### Elastic constant C11 and maximum zone-centre phonon frequency without LO shift of crystals that contain iron

What the table holds is the elastic constant C11 and maximum zone-centre phonon frequency without LO shift of 14 crystals that contain iron, and every value comes from a PET-OMat-S calculation run in UPET.

\begin{tabular}{lrr}
\hline
crystal & C11 (GPa) & max. phonon at Γ, no LO shift (cm⁻¹) \\
\hline
FePdRh2 (P4mm) & 315 & 230.53 \\
FeCoNi6 (R-3m) & 314 & 256.67 \\
Fe2NiPt2 (I4mm) & 236 & 262.80 \\
MnFeNi2 (P4mm) & 268 & 272.93 \\
Mn6FeCu (Pm-3) & 285 & 289.70 \\
Nb7Fe6 (R-3m) & 255 & 294.67 \\
CrFe2Ni (P4mm) & 307 & 305.04 \\
HfFe2MoSb2 (R3m) & 233 & 307.29 \\
VFeGe (P-62m) & 250 & 318.56 \\
FeCo2Si6 (P-3m1) & 243 & 355.79 \\
NbFeN2 (P-4m2) & 132 & 519.10 \\
AlFeBi2O6 (R3) & 244 & 665.32 \\
ZrFe2O4 (spinel) & 180 & 711.41 \\
Ti2Fe4PbC (R-3m) & 180 & 717.43 \\
\hline
\end{tabular}

Broadly, crystals with a higher maximum zone-centre phonon frequency without LO shift have a lower elastic constant C11, though not every pair follows this. Not every pair fits. With 305.04 cm⁻¹, CrFe2Ni has a higher maximum zone-centre phonon frequency without LO shift than Fe2NiPt2 (262.80 cm⁻¹), and still its elastic constant C11 of 307 GPa is higher than that of Fe2NiPt2, 236 GPa. Next, AlFeBi2O6 and HfFe2MoSb2 give us one more exception. Even though AlFeBi2O6 has the higher maximum zone-centre phonon frequency without LO shift (665.32 cm⁻¹, compared with 307.29 cm⁻¹ for HfFe2MoSb2), the elastic constant C11 of AlFeBi2O6 is higher, at 244 GPa against 233 GPa. Of all the crystals here, Ti2Fe4PbC gives the highest maximum zone-centre phonon frequency without LO shift, 717.43 cm⁻¹, and FePdRh2 the lowest maximum zone-centre phonon frequency without LO shift, 230.53 cm⁻¹. Averaging the maximum zone-centre phonon frequency without LO shift over the 4 crystals that contain nickel gives 274.36 cm⁻¹. Over the others it gives 440.98 cm⁻¹. A pair worth pointing out is CrFe2Ni and HfFe2MoSb2, whose maximum zone-centre phonon frequency without LO shift is nearly equal at 305.04 cm⁻¹ and 307.29 cm⁻¹ while their elastic constant C11 clearly isn't, at 307 GPa and 233 GPa.